## Crystals of space group C2/m: longitudinal speed of sound, Debye temperature, refractive index and effective hole mass

The table lists longitudinal speed of sound, Debye temperature, refractive index and effective hole mass for 10 crystals of space group C2/m. All values were calculated with PBE in VASP.

| crystal | longitudinal speed of sound (km/s) | elastic Debye temperature (K) | long-wavelength refractive index | hole mass (mₑ) |
|---|---|---|---|---|
| MgHfO3 | 4.8 | 348.4 | 1.9 | 3.02 |
| Zr3GeO8 | 7.7 | 607.7 | 2.3 | 2.10 |
| NaZr2BiO6 | 4.2 | 318.8 | 2.0 | 1.83 |
| Y2ScInN4 | 7.0 | 563.8 | 3.1 | 0.65 |
| Sc3Al2GaN6 | 9.1 | 800.3 | 2.9 | 0.54 |
| Sc2AlInN4 | 8.1 | 692.1 | 2.9 | 0.66 |
| Mg4ZnO5 | 8.4 | 774.3 | 1.9 | 1.25 |
| Sr2P2CCl2 | 3.9 | 197.9 | 2.2 | 0.85 |
| Sc3AlGa2N6 | 8.3 | 701.4 | 2.9 | 0.60 |
| MgSiO3 | 8.4 | 750.8 | 1.7 | 2.72 |

Of all crystals listed, Sc3Al2GaN6 has the highest Debye temperature (800.3 K) and Sr2P2CCl2 the lowest (197.9 K). Crystals with a higher Debye temperature mostly have a higher longitudinal speed of sound as well. Mean Debye temperature: 731.3 K for the 3 crystals that contain aluminium, 508.8 K for the rest.